**Comparing minimum direct gap and formation energy among crystals of space group Cm**

We begin with a table of 19 crystals of space group Cm. It shows the minimum direct gap and formation energy of each crystal, calculated in CP2K 2026.2 with PBE. Calculations of this kind do not tell us whether all of these crystals can actually be made. Some of them exist only on paper.

| crystal | minimum direct gap (eV) | formation energy (eV/atom) |
|---|---|---|
| MgZnO2 | 1.7 | -1.986 |
| LuGa3O6 | 2.1 | -2.196 |
| ZrHfGe2O8 | 3.6 | -2.446 |
| Ga2InBN4 | 1.1 | -0.198 |
| GePb4Te2Se3 | 0.4 | -0.414 |
| CdSnO3 | 0.3 | -1.272 |
| AlB6Sb7 | 0.4 | 0.403 |
| Sb2Te2Se | 0.2 | -0.163 |
| Sc3GaIn2N6 | 1.6 | -0.904 |
| Al2GaInN4 | 1.6 | -0.743 |
| Ga2B3P2N3 | 1.9 | -0.325 |
| Ga3In2As2P3 | 0.4 | -0.330 |
| Zn3CdO4 | 0.3 | -1.292 |
| Al2WSnO8 | 2.0 | -2.244 |
| ScAlO3 | 4.1 | -3.143 |
| CdPb4Te2Se3 | 0.6 | -0.466 |
| MgZnSe2 | 1.6 | -0.942 |
| AlGa2As3 | 0.4 | -0.392 |
| LaY2ScO6 | 3.4 | -3.420 |

Broadly speaking, the minimum direct gap decreases as the formation energy increases in this set, so that a higher formation energy generally means a smaller minimum direct gap. The trend does not hold for Ga2B3P2N3 and Zn3CdO4. Although the formation energy of Ga2B3P2N3 is higher (-0.325 eV/atom compared with -1.292 eV/atom), its minimum direct gap of 1.9 eV is larger than the 0.3 eV of Zn3CdO4. The 8 crystals that contain oxygen have a mean formation energy of -2.250 eV/atom, while the others have a mean of -0.407 eV/atom.